### Results for point defects in crystals that contain sodium: substitution energy, change in volume per atom and distance to the site's neighbours

Here you find 10 point defects in crystals that contain sodium, each with its substitution energy, change in volume per atom and distance to the site's neighbours. These numbers come from MACE-MPA-0 calculations run in MACE.

| crystal | crystal structure | defect | substitution energy (eV) | change in volume (%) | mean distance to neighbours (Å) |
|---|---|---|---|---|---|
| NaHF2 | R-3m | Ca-doped, cell of 32 atoms | -1.77 | -1.046 | 2.2845 |
| BaNaPdH3 | P6_3/mmc | Ca-doped, cell of 36 atoms | -0.91 | 0.569 | 2.3302 |
| NaBiO3 | R-3 | Li-doped, cell of 30 atoms | -0.03 | -1.688 | 2.4375 |
| RbNaH2O2 | Pm | Cs-doped, cell of 36 atoms | 0.03 | 3.298 | 3.3134 |
| NaSn2 | C2/m | In-doped, cell of 24 atoms | 0.14 | 0.015 | 2.9684 |
| NaBeAs | P6_3/mmc | B-doped, cell of 24 atoms | 1.25 | -2.696 | 2.1125 |
| NaPN2 | I-42d | Ge-doped, cell of 32 atoms | 1.54 | 3.546 | 1.8336 |
| NaScO2 | R-3m | Pb-doped, +4.5% biaxial strain in the (0001) plane, cell of 28 atoms | 2.85 | 2.826 | 2.6021 |
| Ba3Na2SrLi2H12 | P-4m2 | Pb-doped, cell of 40 atoms | 4.07 | 8.070 | 2.2562 |
| Na3BN2 | P2_1/c | Hg-doped, cell of 24 atoms | 5.04 | 10.946 | 2.0367 |

On the whole, a larger change in volume per atom tends to come with a higher substitution energy. This does not hold for Ca-doped BaNaPdH3 and B-doped NaBeAs. The change in volume per atom of Ca-doped BaNaPdH3 is larger (0.569 % against -2.696 %), but its substitution energy of -0.91 eV is lower than the 1.25 eV of B-doped NaBeAs. Looking at the substitution energy column, the values range from -1.77 eV for Ca-doped NaHF2 up to 5.04 eV for Hg-doped Na3BN2.